Volume per atom and density of crystals that contain tungsten

We calculated volume per atom and density for 12 crystals that contain tungsten with optB88-vdW, using SIESTA 5.4.2, and put the results in the table below.

| crystal | structure | volume per atom (Å³) | density (g/cm³) |
|---|---|---|---|
| Ir7W | Fm-3m | 14.7 | 21.546 |
| HfTaW2O8 | P-1 | 11.9 | 9.978 |
| Li2WO4 | spinel | 11.0 | 5.627 |
| WMoSi4 | Cmme | 14.0 | 7.763 |
| WMoTe4 | Cc | 26.9 | 8.133 |
| ZrW4N5 | I4/m | 11.0 | 13.544 |
| WSnSe2S2 | P2/m | 23.0 | 6.306 |
| WMo | CsCl type | 16.0 | 14.482 |
| W3MoSi8 | P2/m | 14.0 | 8.647 |
| W2Se3S | P3m1 | 20.7 | 8.513 |
| WMoS4 | Cc | 18.4 | 6.138 |
| TaNb2Al2W3 | C2 | 16.6 | 12.141 |

W3MoSi8 and W2Se3S have nearly the same density, 8.647 g/cm³ and 8.513 g/cm³, but their volume per atom differs clearly: 14.0 Å³ against 20.7 Å³. If you try to line up density against volume per atom here, no pattern really shows up. So the density in g/cm³ is 1.6605 times the mean atomic mass in u, divided by the volume per atom in Å³. Averaged over the 3 crystals that contain sulfur, volume per atom comes to 20.7 Å³. For all the others it's 15.1 Å³.